**Films that contain indium and their computed minimum direct gap and electron affinity**

Here is what I got for 12 films that contain indium. The table lists their minimum direct gap and electron affinity, all calculated with SCAN in VASP 6.6.1. Before these calculations, the geometries had already been relaxed with PBE.

| crystal | crystal structure | film | minimum direct gap (eV) | electron affinity (eV) |
|---|---|---|---|---|
| La2YSc3In3N9(010) | – | 7 Å, La at the surface | 1.82 | 1.89 |
| KInTe2(101) | I4/mcm | 11.3 Å | 1.64 | 3.50 |
| AlInSbAs(11-20) | R3m | 4.4 Å | 1.83 | 3.68 |
| YSc3Al2In3N9(010) | – | 7 Å, Al at the surface | 1.24 | 3.82 |
| InSb(110) | – | 9 Å, Sb at the surface | 0.74 | 3.96 |
| Al2InSb3(11-20) | P3m1 | 9.0 Å | 1.33 | 4.00 |
| In6BiSb2AsP2(100) | – | 9 Å, Bi at the surface | 0.34 | 4.04 |
| Ga2In3Sb2As3(11-20) | R3m | 8.8 Å | 0.89 | 4.05 |
| In3SbAsP(100) | – | 9 Å, As at the surface | 0.70 | 4.15 |
| In2SbAs(110) | – | 9 Å, As at the surface | 0.64 | 4.23 |
| GaInAsP(11-20) | R3m | 6.2 Å | 1.00 | 4.61 |
| InN(11-20) | – | 7 Å, In at the surface | 0.79 | 4.90 |

Of all the entries, InN(11-20) comes out with the largest electron affinity (4.90 eV), while the smallest electron affinity belongs to La2YSc3In3N9(010) (1.89 eV). As a rough trend, the entries with a larger electron affinity have a smaller minimum direct gap. One case that doesn't fit is GaInAsP(11-20) compared with In6BiSb2AsP2(100). The electron affinity of GaInAsP(11-20) is 4.61 eV and that of In6BiSb2AsP2(100) is 4.04 eV, but the minimum direct gap of GaInAsP(11-20) (1.00 eV) is larger than the 0.34 eV of In6BiSb2AsP2(100). With an electron affinity of 4.00 eV for Al2InSb3(11-20) and 4.04 eV for In6BiSb2AsP2(100), the two are close, yet the minimum direct gap comes out at 1.33 eV and 0.34 eV.